# Fermi velocity and density of states near the Fermi level of crystals of three elements

17 crystals of three elements listed. Their Fermi velocity and density of states near the Fermi level were calculated with HSE06, run in VASP 6.6.1. Geometry came from an earlier relaxation with r2SCAN, not with the method used here. Mean atomic mass is not a calculated result. It follows from the formula.

| crystal | structure | mean Fermi velocity (×10⁵ m/s) | DOS within 0.2 eV of the Fermi level (states/eV per atom) | mean atomic mass (u) |
|---|---|---|---|---|
| TaNbW2 | Pmmm | 7.7 | 0.61 | 160.4 |
| ZnPdO2 | R-3m | 6.2 | 0.42 | 50.9 |
| GaInAs2 | R-3m | 8.5 | 0.46 | 83.6 |
| CuPd2Ge | Heusler | 10.4 | 0.32 | 87.3 |
| Pt2TeSe | P4/mmm | 14.2 | 0.37 | 149.2 |
| In2TeSe | R-3m | 8.4 | 0.45 | 109.1 |
| VWB2 | Amm2 | 6.4 | 0.32 | 64.1 |
| NiIrSi2 | Pmm2 | 8.0 | 0.19 | 76.8 |
| TiVB2 | Amm2 | 5.2 | 0.33 | 30.1 |
| AlGaRu2 | Heusler | 6.9 | 0.61 | 74.7 |
| NiPdSi2 | Pmm2 | 8.6 | 0.21 | 55.3 |
| TiAlN2 | R-3m | 6.7 | 0.24 | 25.7 |
| Pt2SeS | P4/mmm | 14.7 | 0.36 | 125.3 |
| InNiSb | half-Heusler | 9.3 | 0.27 | 98.4 |
| CuPd2Sn | Heusler | 11.9 | 0.30 | 98.8 |
| VGaSe2 | R-3m | 7.3 | 0.32 | 69.7 |
| VGaS2 | R-3m | 6.6 | 0.34 | 46.2 |

Fermi velocity and mean atomic mass tend to rise together here. There are exceptions. One case that does not fit: CuPd2Ge against TaNbW2. The Fermi velocity of CuPd2Ge is higher (10.4 ×10⁵ m/s against 7.7 ×10⁵ m/s). Its mean atomic mass is lower (87.3 u against 160.4 u).